## Crystals of two elements, elastic constant C11, Young's modulus and elastic constant C44

This entry lists 12 crystals of two elements together with their elastic constant C11, Young's modulus and elastic constant C44, which I obtained from SevenNet-l3i5 calculations in SevenNet.

```
crystal   structure  C11 (GPa)  Young's modulus (GPa)  C44 (GPa)
CoPd3    Cu3Au type      237.6                 182.67        104
TiPt3    Cu3Au type      316.7                 196.82         82
Zr3O2          R-3c      302.0                 176.00         62
InPt3    Cu3Au type      246.6                 138.71         60
Fe3Pd    Cu3Au type      151.0                  70.34         56
MoO3         P6/mmm      296.9                 219.88         45
GeO2       P4_12_12       45.6                  50.25         41
Si3Ge7          R3m      120.9                  88.06         31
In2Ni        I4/mcm      117.3                  62.46         18
Ta3Nb         Fm-3m      231.4                  48.33         11
Ge3As4         P31c       47.6                  29.28          9
Cd7Pd3        Im-3m       82.2                  29.18          9
```

In this set the Young's modulus is lowest for Cd7Pd3 (29.18 GPa) and highest for MoO3 (219.88 GPa). There is a tendency for the Young's modulus to be higher in crystals whose elastic constant C44 is higher, but it does not hold for every pair. Zr3O2 does not fit this: its elastic constant C44 is higher than that of MoO3 (62 GPa against 45 GPa), yet its Young's modulus is lower (176.00 GPa against 219.88 GPa). The 3 crystals that contain germanium have a mean Young's modulus of 55.86 GPa, the others one of 124.93 GPa.